# Elemental crystals: calculated shortest interatomic distance and density

For 8 elemental crystals, the shortest interatomic distance and density given in the table were obtained from PBE calculations performed with the unnamed code.

<table>
<tr><th>crystal</th><th>structure</th><th>shortest distance (Å)</th><th>density (g/cm³)</th></tr>
<tr><td>B</td><td>I4_132</td><td>1.645</td><td>1.43</td></tr>
<tr><td>Cu</td><td>diamond</td><td>2.317</td><td>5.51</td></tr>
<tr><td>Ti</td><td>P6/mmm</td><td>2.645</td><td>4.63</td></tr>
<tr><td>Sb</td><td>I4_132</td><td>2.861</td><td>3.05</td></tr>
<tr><td>Te</td><td>P3_121</td><td>2.889</td><td>6.03</td></tr>
<tr><td>Ho</td><td>hcp</td><td>3.642</td><td>7.91</td></tr>
<tr><td>La</td><td>P6_3/mmc</td><td>3.729</td><td>6.20</td></tr>
<tr><td>Eu</td><td>bcc</td><td>3.801</td><td>5.97</td></tr>
</table>

Across the table, the density generally follows the shortest interatomic distance: where the shortest interatomic distance is larger, the density is usually higher too. Not all pairs follow the trend. For Sb, the shortest interatomic distance is larger than for Cu (2.861 Å against 2.317 Å), while the density of Sb (3.05 g/cm³) is lower than that of Cu (5.51 g/cm³).